## Calculated shear modulus, mean nearest-neighbour distance and elastic constant C13 for a set of crystals of four elements

Below are 12 crystals of four elements with their shear modulus, mean nearest-neighbour distance and elastic constant C13. The values were calculated with PET-OMAD-S, using UPET 0.3.1. The mean atomic mass is not an output of the calculations but is fixed by the formula.

| crystal | structure | shear modulus (GPa) | mean atomic mass (u) | mean nearest-neighbour distance (Å) | C13 (GPa) |
|---|---|---|---|---|---|
| Ti4AlInC2 | P-6m2 | 93.2 | 44.7 | 2.31 | 61.8 |
| VWSi2C4 | P3m1 | 76.0 | 42.4 | 1.91 | 151.6 |
| TiAl7Rh3W | P312 | 60.2 | 60.8 | 2.66 | 81.6 |
| Be3CdSe2S2 | P3m1 | 37.9 | 45.2 | 2.17 | 39.7 |
| Al2Ga2SbAs3 | P-4m2 | 33.3 | 67.5 | 2.49 | 44.4 |
| Cd2SiSnP4 | I-4 | 32.5 | 61.9 | 2.36 | 57.3 |
| Cu2AuPdSn2 | I4mm | 29.4 | 111.3 | 2.65 | 100.2 |
| Ca2Mg4Bi3Sb | P3m1 | 24.6 | 92.6 | 2.97 | 19.9 |
| Zn3BeCd3Se7 | R3m | 22.0 | 78.2 | 2.44 | 38.7 |
| BaSrHgP2 | P3m1 | 21.8 | 97.5 | 2.88 | 27.8 |
| Cd8Te3Se4S | P3m1 | 14.1 | 101.9 | 2.66 | 33.0 |
| SrAg4SbAs | R3m | 12.6 | 102.3 | 2.79 | 33.3 |

Crystals with a higher elastic constant C13 mostly have a higher shear modulus as well, though not without exceptions. Cu2AuPdSn2 and Be3CdSe2S2 go against this. The elastic constant C13 of Cu2AuPdSn2 is higher (100.2 GPa against 39.7 GPa), but its shear modulus is lower (29.4 GPa against 37.9 GPa). SrAg4SbAs is another exception. Its elastic constant C13 is higher than that of Ca2Mg4Bi3Sb (33.3 GPa against 19.9 GPa), yet its shear modulus is lower (12.6 GPa against 24.6 GPa). For the 3 crystals that contain antimony, the elastic constant C13 averages 32.5 GPa. The remaining crystals average 65.7 GPa. Calculations of this kind do not show whether all of these crystals can be made, and some of them exist only on paper.